The following values of minimum direct gap and mean nearest-neighbour distance were obtained by calculation for 12 crystals that contain calcium. All calculations used PBE as implemented in Quantum ESPRESSO 7.5.

```
crystal              minimum direct gap (eV)  mean nearest-neighbour distance (Å)
CsCaIBr2 (Pmma)                        3.836                               3.1365
Ca2SnS4 (Ama2)                         2.494                               2.5316
Ca2NF (R-3m)                           1.999                               2.4554
SrCa2F6 (Immm)                         7.080                               2.4042
CaHF (half-Heusler)                    5.078                               2.3693
Na2CaOF2 (P4/mmm)                      2.189                               2.2974
CaZr2PbO6 (P4/mmm)                     2.851                               2.2418
Ca2ZrSnO6 (Fm-3m)                      3.639                               2.2124
SrCaZr2O6 (Imm2)                       3.737                               2.1656
Ca2TiPbO6 (Fm-3m)                      2.067                               2.1437
Ba2CaTi3O9 (P4/mmm)                    2.038                               2.1363
Ca2TiSnO6 (R3m)                        3.165                               2.0537
```

The largest mean nearest-neighbour distance in the table is that of CsCaIBr2, at 3.1365 Å, and the smallest is that of Ca2TiSnO6, at 2.0537 Å. No clear connection between the minimum direct gap and the mean nearest-neighbour distance is apparent in these data.